## Mean nearest-neighbour distance and surface energy across a set of films with (110) faces

Using UPET 0.3.1 at the PET-OMat-S+D3(BJ) level, we computed the mean nearest-neighbour distance and surface energy of 16 films with (110) faces. The table collects these results.

| crystal | crystal structure | film | mean nearest-neighbour distance (Å) | surface energy (J/m²) |
|---|---|---|---|---|
| MgSiN2(110) | I-42d | 8.2 Å | 1.794 | 2.53 |
| CaB6(110) | Pm-3m | 11.7 Å | 1.844 | 3.19 |
| GaN(110) | zinc blende | 6.4 Å | 1.900 | 2.11 |
| Mg2CdO3(110) | I4/mmm | 8.9 Å | 2.127 | 0.84 |
| Sc4InN5(110) | I4/mmm | 9.1 Å | 2.198 | 1.52 |
| YSc3InN5(110) | I4mm | 9.2 Å | 2.217 | 1.37 |
| LuN(110) | rock salt | 10.1 Å | 2.219 | 2.89 |
| ZnGeP2(110) | I-42d | 3.9 Å | 2.272 | 0.87 |
| ZnSiAs2(110) | I-42d | 5.9 Å | 2.362 | 0.90 |
| LuNiP(110) | half-Heusler | 6.1 Å | 2.403 | 1.85 |
| InAgSe2(110) | I-42d | 8.6 Å | 2.578 | 0.46 |
| GaSb(110) | zinc blende | 4.3 Å | 2.630 | 0.58 |
| HgTe(110) | zinc blende | 4.6 Å | 2.772 | 0.23 |
| InSb(110) | zinc blende | 18.8 Å | 2.833 | 0.53 |
| CsCl(110) | rock salt | 12.5 Å | 3.420 | 0.26 |
| Rb2ICl(110) | P4/mmm | 8.8 Å | 3.475 | 0.22 |

No crystal in the table exceeds Rb2ICl(110) in mean nearest-neighbour distance (3.475 Å), and none falls below MgSiN2(110) (1.794 Å). In most cases, the crystal with the larger mean nearest-neighbour distance has the lower surface energy. Compare LuNiP(110) with Mg2CdO3(110). Although LuNiP(110) has the larger mean nearest-neighbour distance of the two (2.403 Å against 2.127 Å), its surface energy of 1.85 J/m² is higher than the 0.84 J/m² of Mg2CdO3(110). With a mean nearest-neighbour distance of 2.198 Å and 2.219 Å, Sc4InN5(110) and LuN(110) are almost alike in this respect. Their surface energy is not: 1.52 J/m² against 2.89 J/m².